Computed minimum direct gap, formation energy and mean nearest-neighbour distance across crystals that contain indium

So far, 17 crystals that contain indium have been calculated with LDA in CP2K, and their minimum direct gap, formation energy and mean nearest-neighbour distance are listed in the table. Mean atomic masses were taken from the formulas, not from the calculations.

```
crystal            minimum direct gap (eV)  formation energy (eV/atom)  mean nearest-neighbour distance (Å)  mean atomic mass (u)
InB2N3 (P6_3/mcm)                    2.255                       -0.77                               1.5534                    30
ScTiInSiO7 (P1)                      3.435                       -3.05                               1.7683                    32
AlInBN3 (P3m1)                       1.172                       -0.68                               1.7457                    32
Al2InN3 (I4/mmm)                     3.068                       -0.88                               2.0026                    35
Sc2AlInN4 (P-4m2)                    1.884                       -1.42                               2.0223                    36
AlInO3 (I4/mcm)                      0.896                       -2.43                               1.9212                    38
AlInO3 (R3c)                         2.450                       -2.56                               1.9200                    38
Al2GaIn2N5 (Cm)                      1.331                       -0.91                               1.9388                    42
AlGa2InP4 (Cm)                       1.194                       -0.40                               2.3636                    51
Al2In2AsP3 (P3m1)                    1.292                       -0.37                               2.4322                    56
Ga3In2P5 (R3m)                       0.719                       -0.31                               2.3842                    59
GaInSeS2 (Cmc2_1)                    1.408                       -0.70                               2.3450                    66
Al2In2As3P (Amm2)                    0.855                       -0.36                               2.4520                    67
GaInSeS (Pmn2_1)                     1.235                       -0.56                               2.4330                    74
AlIn2As3 (P3m1)                      0.180                       -0.28                               2.5219                    80
InSe (P6_3/mmc)                      0.279                       -0.49                               2.6280                    97
In2HgTe4 (I-4)                       0.505                       -0.29                               2.7950                   134
```

The largest minimum direct gap in the table belongs to ScTiInSiO7, at 3.435 eV, and the smallest to AlIn2As3, at 0.180 eV. Crystals with a larger minimum direct gap mostly have a lower formation energy, though not in every case. The trend does not hold for GaInSeS2 and AlInO3 (I4/mcm). Although GaInSeS2 has the larger minimum direct gap (1.408 eV against 0.896 eV), its formation energy is higher: -0.70 eV/atom against -2.43 eV/atom. In the comparison of Al2In2AsP3 with AlInBN3, we found a further exception. Here Al2In2AsP3 has the larger minimum direct gap (1.292 eV versus 1.172 eV for AlInBN3), and still its formation energy is higher (-0.37 eV/atom versus -0.68 eV/atom). Of the crystals listed, 3 contain oxygen. Their mean minimum direct gap is 2.260 eV, while the remaining ones average 1.241 eV.